### Point defects in crystals that contain potassium: gap between filled and empty levels and maximum atomic spin moment

Here we turn to 15 point defects in crystals that contain potassium, whose gap between filled and empty levels and maximum atomic spin moment were calculated with PBEsol. All calculations were made in SIESTA 5.4.2, and the table below sets out the results.

<table>
<tr><th>crystal</th><th>crystal structure</th><th>defect</th><th>gap between filled and empty levels (eV)</th><th>max. spin moment of an atom (μB)</th></tr>
<tr><td>K4Br3Cl</td><td>Im-3m</td><td>Br vacancy, cell of 31 atoms</td><td>0.00</td><td>0.08</td></tr>
<tr><td>KH</td><td>rock salt</td><td>H vacancy, cell of 31 atoms</td><td>0.42</td><td>0.13</td></tr>
<tr><td>K2GeF6</td><td>P-3m1</td><td>Al-doped, cell of 54 atoms</td><td>0.00</td><td>0.15</td></tr>
<tr><td>K3SbSe4</td><td>R3c</td><td>Cl-doped, cell of 32 atoms</td><td>0.04</td><td>0.24</td></tr>
<tr><td>K2NaAlF6</td><td>Fm-3m</td><td>Hg-doped, cell of 40 atoms</td><td>0.00</td><td>0.30</td></tr>
<tr><td>K4ZnAs2</td><td>R-3m</td><td>Au-doped, cell of 28 atoms</td><td>0.00</td><td>0.32</td></tr>
<tr><td>KNbO3</td><td>Amm2</td><td>Nb vacancy, −1% biaxial strain in the (100) plane, cell of 29 atoms</td><td>0.89</td><td>0.33</td></tr>
<tr><td>KMgF3</td><td>cubic perovskite</td><td>Ga-doped, cell of 40 atoms</td><td>0.22</td><td>0.46</td></tr>
<tr><td>KH2Br3O</td><td>Pc</td><td>Br vacancy (site 3 of 3), cell of 27 atoms</td><td>0.74</td><td>0.48</td></tr>
<tr><td>KLiTe</td><td>P4/nmm</td><td>As-doped, −1% biaxial strain in the (001) plane, cell of 24 atoms</td><td>0.00</td><td>0.54</td></tr>
<tr><td>KReO4</td><td>I4_1/a</td><td>H interstitial, cell of 25 atoms</td><td>0.53</td><td>0.55</td></tr>
<tr><td>K4NaCl5</td><td>I4/m</td><td>H interstitial, cell of 31 atoms</td><td>2.12</td><td>0.60</td></tr>
<tr><td>K4SnTe4</td><td>P-43m</td><td>Sn vacancy, cell of 35 atoms</td><td>0.00</td><td>0.64</td></tr>
<tr><td>K2S</td><td>antifluorite</td><td>Bi-doped, cell of 24 atoms</td><td>0.00</td><td>0.66</td></tr>
<tr><td>K2MnS2</td><td>Ibam</td><td>25% Ba</td><td>0.16</td><td>3.87</td></tr>
</table>

One looks in vain here for a clear link between the gap between filled and empty levels and the maximum atomic spin moment.